The table below summarises the change in volume per atom, substitution energy, distance to the site's neighbours and maximum gap near the Fermi level of 9 copper-doped crystals. All values were obtained from PBEsol calculations performed in VASP 6.6.1.

| crystal | crystal structure | defect | change in volume (%) | substitution energy (eV) | mean distance to neighbours (Å) | max. gap near the Fermi level (eV) |
|---|---|---|---|---|---|---|
| Li3NbS4 | P-43m | Cu-doped, cell of 32 atoms | -3.0 | 1.4 | 2.327 | 2.240 |
| ZnS | zinc blende | Cu-doped, cell of 32 atoms | -0.8 | 1.7 | 2.266 | 1.875 |
| ZnSe | zinc blende | Cu-doped, cell of 32 atoms | -0.7 | 1.5 | 2.380 | 1.079 |
| CdSnO3 | Pnma | Cu-doped, cell of 40 atoms | -0.6 | 2.2 | 2.594 | 0.324 |
| Na3AgO | Pm-3m | Cu-doped, cell of 35 atoms | -0.4 | 0.8 | 3.233 | 0.333 |
| Mg3ZnO4 | Pm-3m | Cu-doped, cell of 32 atoms | -0.4 | 2.0 | 2.120 | 1.321 |
| Ti2ZnCdO6 | R3 | Cu-doped, cell of 40 atoms | -0.3 | 2.4 | 2.114 | 2.039 |
| CaMgSi2O6 | C2/c | Cu-doped, cell of 40 atoms | 0.2 | 5.6 | 2.094 | 3.163 |
| MgF2 | P4_2/mnm | Cu-doped, −2.4% biaxial strain in the (001) plane, cell of 24 atoms | 0.7 | 6.5 | 2.014 | 4.085 |

The maximum gap near the Fermi level and the distance to the site's neighbours broadly move in opposite directions: where the former is larger, the latter is usually smaller. Cu-doped Li3NbS4 and Cu-doped Mg3ZnO4 run counter to this tendency. The maximum gap near the Fermi level of Cu-doped Li3NbS4 (2.240 eV) exceeds that of Cu-doped Mg3ZnO4 (1.321 eV), whereas the distance to the site's neighbours of Cu-doped Li3NbS4 (2.327 Å) is larger than that of Cu-doped Mg3ZnO4 (2.120 Å).